Below are 15 point defects in crystals that contain molybdenum with their distance to the site's neighbours and substitution energy. The values were calculated with SevenNet-0, using SevenNet 0.13.0.

| crystal | crystal structure | defect | mean distance to neighbours (Å) | substitution energy (eV) |
|---|---|---|---|---|
| LiMoC2 | R-3m | W-doped, cell of 28 atoms | 2.125 | 0.17 |
| TiTa2MoC2 | P3m1 | Nb-doped, cell of 24 atoms | 2.177 | 0.43 |
| W2MoN3 | P3m1 | Sb-doped, cell of 48 atoms | 2.198 | 1.35 |
| MoN | P6_3/mmc | Nb-doped, cell of 32 atoms | 2.211 | −0.86 |
| Nb2MoN3 | P-6m2 | Ta-doped, cell of 24 atoms | 2.225 | −0.11 |
| Co3Mo | P6_3/mmc | W-doped, cell of 24 atoms | 2.555 | −0.23 |
| W2MoSi6 | C222 | V-doped, cell of 36 atoms | 2.603 | −0.01 |
| ZrWMo2Si4 | Pmm2 | Sc-doped, cell of 32 atoms | 2.685 | −1.17 |
| WMo2 | CdI2 type | Cr-doped, cell of 27 atoms | 2.696 | 0.03 |
| Mo | bcc | Ni-doped, cell of 32 atoms | 2.697 | −0.18 |
| ZrMo2 | cubic Laves | W-doped, cell of 24 atoms | 2.707 | −0.02 |
| Al5CuWMo | P4/mmm | Ti-doped, cell of 32 atoms | 2.809 | −0.01 |
| Al2WMo5 | P-4m2 | Mn-doped, cell of 32 atoms | 2.878 | 0.28 |
| Mo3Sn | Pm-3n | Bi-doped, cell of 32 atoms | 2.886 | 2.05 |
| HfTaMoSi6 | P2 | Pb-doped, cell of 36 atoms | 2.905 | 4.13 |

Of the crystals in the table, Pb-doped HfTaMoSi6 has the highest substitution energy, 4.13 eV, and Sc-doped ZrWMo2Si4 the lowest substitution energy, −1.17 eV. For this set, the substitution energy and the distance to the site's neighbours appear unrelated.

Each defect is neutral, and its energy is taken relative to the pure elements with which atoms are exchanged.